Formation energy, mean nearest-neighbour distance and minimum direct gap of crystals that contain cadmium

Each row holds one of 7 crystals that contain cadmium, with its formation energy, mean nearest-neighbour distance and minimum direct gap as calculated by PBEsol in VASP.

| crystal | structure | formation energy (eV/atom) | mean nearest-neighbour distance (Å) | minimum direct gap (eV) |
|---|---|---|---|---|
| CaZnCd2O4 | Amm2 | −1.5670 | 2.08 | 0.521 |
| MgCd3O4 | Amm2 | −1.4021 | 2.08 | 0.288 |
| Mg2BeCd2HgS6 | Pm | −0.8436 | 2.35 | 1.580 |
| Zn3CdS4 | Pm | −0.7480 | 2.34 | 1.680 |
| CdPb4SeS4 | Cm | −0.5300 | 2.83 | 0.749 |
| Zn2CdTe2Se | I-4m2 | −0.4429 | 2.59 | 0.754 |
| NaCdCuTe2 | P-4m2 | −0.2507 | 2.81 | 0.267 |

In most cases, a crystal whose formation energy is higher also has a larger mean nearest-neighbour distance. Compare Zn3CdS4 with Mg2BeCd2HgS6: Zn3CdS4 has a higher formation energy (−0.7480 eV/atom against −0.8436 eV/atom), and still its mean nearest-neighbour distance is smaller (2.34 Å against 2.35 Å).